Calculated density of states at the Fermi level and density of crystals of space group Fm-3m

Calculations with PBEsol in Quantum ESPRESSO 7.5 provided the density of states at the Fermi level and density of 6 crystals of space group Fm-3m, which are listed in the table below.

| crystal | DOS at the Fermi level (states/eV per atom) | density (g/cm³) |
|---|---|---|
| TaW3 | 0.414 | 18.96 |
| Tl2HgBiF6 | 0.278 | 7.54 |
| K2HgBiF6 | 0.321 | 4.75 |
| HfTaPb2O6 | 0.454 | 10.64 |
| CuW3 | 1.144 | 17.27 |
| TaSnPb2O6 | 0.313 | 9.92 |

The highest density in the table belongs to TaW3 (18.96 g/cm³), the lowest to K2HgBiF6 (4.75 g/cm³). The density and the density of states at the Fermi level tend to rise together: where the density is higher, the density of states at the Fermi level is mostly higher too. One counterexample is TaW3, whose density of 18.96 g/cm³ is higher than that of HfTaPb2O6 (10.64 g/cm³). Its density of states at the Fermi level of 0.414 states/eV per atom is nevertheless lower than the 0.454 states/eV per atom found for HfTaPb2O6.